### Computed minimum direct gaps for crystals of three elements

We calculated the minimum direct gaps of 16 crystals of three elements with PBE+D3(BJ) as implemented in Quantum ESPRESSO 7.5, and the table that follows reports the values obtained. The column giving the mean atomic mass is determined by the formula of each crystal rather than by the calculations.

\begin{tabular}{lrr}
\hline
crystal & mean atomic mass (u) & minimum direct gap (eV) \\
\hline
Bi4Te5Se (Pm) & 155.29 & 0.32 \\
AuBiCl4 (Cmmm) & 91.29 & 0.90 \\
Sn3Se4S2 (Cm) & 81.79 & 0.66 \\
Sn3Se4S2 (P3m1) & 81.79 & 0.88 \\
GaCuBr4 (P2/m) & 75.48 & 0.42 \\
Sn4Se3S5 (P3m1) & 72.67 & 1.00 \\
Ca3BiP (P-6m2) & 72.04 & 0.22 \\
CdSnO2 (P2\_1/m) & 65.78 & 0.99 \\
CdSnS3 (R-3) & 65.46 & 0.73 \\
As4Se3S3 (Cm) & 63.28 & 0.87 \\
ZnSn3O4 (Amm2) & 60.69 & 1.96 \\
ZnGa2S4 (P-42m) & 47.58 & 2.11 \\
MgCdCl4 (C2/m) & 46.42 & 4.11 \\
MgCdCl4 (P2/m) & 46.42 & 3.82 \\
Br2Cl3F3 (Cm) & 40.39 & 1.69 \\
SiGeN2 (R3m) & 32.18 & 2.19 \\
\hline
\end{tabular}

At the upper end of the minimum direct gap values stands MgCdCl4 (C2/m) with 4.11 eV, and at the lower end stands Ca3BiP with 0.22 eV. A general tendency emerges from the data, in that a lower mean atomic mass is usually found in crystals with a larger minimum direct gap. An exception to the trend appears when AuBiCl4 is compared with Ca3BiP. The minimum direct gap of AuBiCl4, 0.90 eV, is larger than that of Ca3BiP, 0.22 eV, and still its mean atomic mass is higher, 91.29 u against 72.04 u.